Defect formation energy, density of states near the Fermi level, outward shift of the neighbours and maximum shift of a host atom of point defects in crystals that contain cobalt

All values in this table were calculated with r2SCAN, using the unnamed plane-wave code. It covers the defect formation energy, density of states near the Fermi level, outward shift of the neighbours and maximum shift of a host atom of 13 point defects in crystals that contain cobalt.

| crystal | crystal structure | defect | defect formation energy (eV) | DOS within 0.4 eV of the Fermi level (states/eV per atom) | mean outward shift of neighbours (Å) | max. shift of a host atom (Å) |
|---|---|---|---|---|---|---|
| Co3Ni2Si10 | R-3m | Si vacancy (site 1 of 5), cell of 44 atoms | 2.4 | 0.24 | −0.1 | 0.12 |
| NbAlCo2 | Heusler | Co-on-Nb antisite, cell of 32 atoms | 1.6 | 0.32 | −0.1 | 0.07 |
| Co3NiSi8 | Pmmm | Co vacancy (site 2 of 2), cell of 23 atoms | 2.6 | 0.22 | −0.1 | 0.11 |
| Al6CoNiCu2 | P3m1 | Al vacancy (next to 6 Al, 3 Co and 3 Cu), cell of 29 atoms | 2.9 | 0.29 | 0.0 | 0.12 |
| Co5Ni4 | I4/mmm | Co vacancy (next to 8 Co and 4 Ni), cell of 26 atoms | 1.7 | 0.95 | 0.0 | 0.03 |
| Al4CoIr2 | R-3m | Al vacancy (11-fold site), cell of 27 atoms | 3.8 | 0.53 | 0.0 | 0.09 |
| FeCo | P2_1/m | Co-on-Fe antisite, cell of 32 atoms | 0.3 | 0.58 | 0.0 | 0.02 |
| CeCo2Si2 | I4/mmm | Ce vacancy, cell of 24 atoms | 4.3 | 1.00 | 0.0 | 0.05 |
| FeCo8Ni3 | P-31m | Co-on-Ni antisite (site 2 of 2), cell of 36 atoms | 0.0 | 0.79 | 0.0 | 0.01 |
| CoNi9Pd2 | P4/mmm | Pd-on-Ni antisite (site 2 of 4), cell of 48 atoms | 0.2 | 1.10 | 0.0 | 0.07 |
| Hf4Co7Ge6 | Im-3m | Hf-on-Co antisite (6-fold site), cell of 34 atoms | 1.2 | 0.46 | 0.1 | 0.10 |
| Al6CoNi3Ru2 | Cmmm | Al-on-Ni antisite (8-fold site), cell of 36 atoms | 1.4 | 0.41 | 0.1 | 0.11 |
| CoNiPtSi3 | R3m | Pt-on-Ni antisite, cell of 24 atoms | 0.0 | 0.45 | 0.1 | 0.15 |

A higher density of states near the Fermi level mostly went together with a smaller maximum shift of a host atom. Against the tendency, the Pd-on-Ni antisite in CoNi9Pd2 shows a higher density of states near the Fermi level than the Co-on-Fe antisite in FeCo (1.10 states/eV per atom vs. 0.58 states/eV per atom), while its maximum shift of a host atom is larger (0.07 Å vs. 0.02 Å). The density of states near the Fermi level was highest for the Pd-on-Ni antisite in CoNi9Pd2 (1.10 states/eV per atom) and lowest for the Co vacancy in Co3NiSi8 (0.22 states/eV per atom).